### Point defects in crystals that contain sulfur: calculated substitution energy, maximum gap near the Fermi level, change in volume per atom and distance to the site's neighbours

Calculated values of the substitution energy, maximum gap near the Fermi level, change in volume per atom and distance to the site's neighbours are presented for 9 point defects in crystals that contain sulfur. The calculations were carried out with the unnamed code at the PBEsol level.

<table>
<tr><th>crystal</th><th>crystal structure</th><th>defect</th><th>substitution energy (eV)</th><th>max. gap near the Fermi level (eV)</th><th>change in volume (%)</th><th>mean distance to neighbours (Å)</th></tr>
<tr><td>CdAg2SiS4</td><td>Pmn2_1</td><td>Cl-doped, cell of 32 atoms</td><td>1.12</td><td>0.886</td><td>3.0</td><td>2.128</td></tr>
<tr><td>InAgS2</td><td>Fdd2</td><td>Pb-doped, −1% biaxial strain in the (110) plane, cell of 32 atoms</td><td>0.94</td><td>0.542</td><td>2.7</td><td>2.796</td></tr>
<tr><td>SnS2</td><td>I4_1/amd</td><td>Pb-doped, cell of 24 atoms</td><td>1.34</td><td>0.426</td><td>1.4</td><td>2.667</td></tr>
<tr><td>Zn2CdHgS4</td><td>P3m1</td><td>Ga-doped, cell of 32 atoms</td><td>1.07</td><td>0.400</td><td>1.3</td><td>2.393</td></tr>
<tr><td>BeS</td><td>zinc blende</td><td>Ge-doped, cell of 54 atoms</td><td>5.57</td><td>1.024</td><td>0.9</td><td>2.259</td></tr>
<tr><td>ZnS</td><td>R3m</td><td>Ag-doped, cell of 30 atoms</td><td>2.31</td><td>1.819</td><td>0.8</td><td>2.444</td></tr>
<tr><td>In2S3</td><td>R-3c</td><td>Se-doped, cell of 40 atoms</td><td>0.27</td><td>0.375</td><td>0.7</td><td>2.702</td></tr>
<tr><td>FeAsS</td><td>P2_1/c</td><td>Se-doped, cell of 36 atoms</td><td>0.45</td><td>0.637</td><td>0.4</td><td>2.374</td></tr>
<tr><td>In5AgSe4S4</td><td>P-42m</td><td>Zn-doped, cell of 28 atoms</td><td>0.27</td><td>0.273</td><td>-2.2</td><td>2.400</td></tr>
</table>

In broad terms, the substitution energy tends to be higher where the maximum gap near the Fermi level is larger. Se-doped FeAsS and Pb-doped SnS2 run counter to this tendency. The maximum gap near the Fermi level of Se-doped FeAsS (0.637 eV) exceeds that of Pb-doped SnS2 (0.426 eV), whereas the substitution energy of Se-doped FeAsS (0.45 eV) is lower than that of Pb-doped SnS2 (1.34 eV). The largest maximum gap near the Fermi level in the table belongs to Ag-doped ZnS (1.819 eV), and the smallest to Zn-doped In5AgSe4S4 (0.273 eV).